Tabulated are calculated volume per atom and density (PET-OMAD-S, UPET) for 11 crystals of the Cu3Au type.

\begin{tabular}{lrr}
\hline
crystal & volume per atom (Å³) & density (g/cm³) \\
\hline
Li3La & 27.2 & 2.4 \\
Ba3Ca & 53.9 & 3.5 \\
Mg3Bi & 23.8 & 4.9 \\
ScZr3 & 22.2 & 5.9 \\
NaIn3 & 24.6 & 6.2 \\
Nb3Sn & 18.2 & 9.0 \\
CuAg3 & 15.4 & 10.5 \\
Ag3Pb & 19.3 & 11.4 \\
Rh3Sb & 14.9 & 12.0 \\
HfRu3 & 14.8 & 13.5 \\
HfRh3 & 14.7 & 13.7 \\
\hline
\end{tabular}

A larger volume per atom tends to go with a lower density. One departure: Ba3Ca exceeds Li3La in volume per atom (53.9 Å³ against 27.2 Å³), while its density of 3.5 g/cm³ is higher than the 2.4 g/cm³ of Li3La. Although Ba3Ca has the larger volume per atom, it is the denser of the two. Its atoms are heavier on average, 113.02 u against 39.93 u for Li3La. Among these crystals, Ba3Ca shows the largest volume per atom and HfRh3 the smallest, with 53.9 Å³ and 14.7 Å³.